Calculations with r2SCAN+D3(BJ) in GPAW give the band gaps of 9 crystals of space group I-4m2, collected in the table below. These values rest on structures that had already been relaxed with a different method, r2SCAN. Unlike the other columns, the mean atomic mass needs no calculation, since the formula alone fixes it.

```
crystal	band gap (eV)	mean atomic mass (u)
Al2GaAsP2	1.866	43.43
AlGa2SbAs2	0.738	73.01
Al3As2P	1.808	43.63
Al2BAsP2	1.005	33.61
AlIn2As3	0.783	80.23
Al3SbAs2	1.517	58.76
Al2InAsP2	1.848	50.94
AlSb	0.000	74.37
MgCdCu4	0.000	65.15
```

The 4 crystals that contain phosphorus have a mean band gap of 1.632 eV, the others one of 0.608 eV. As a rule, the band gap falls as the mean atomic mass rises in this table. The tendency has exceptions, among them Al2InAsP2 and Al2BAsP2. Although the mean atomic mass of Al2InAsP2 is higher, at 50.94 u against 33.61 u, its band gap is larger: 1.848 eV against 1.005 eV. Also at odds with the tendency are AlIn2As3 and MgCdCu4. Of the two, AlIn2As3 has the higher mean atomic mass, at 80.23 u against 65.15 u for MgCdCu4, and yet its band gap of 0.783 eV is larger than the 0.000 eV of MgCdCu4. A word of caution: calculations like these do not show that each crystal can be made, and some have never existed outside of paper.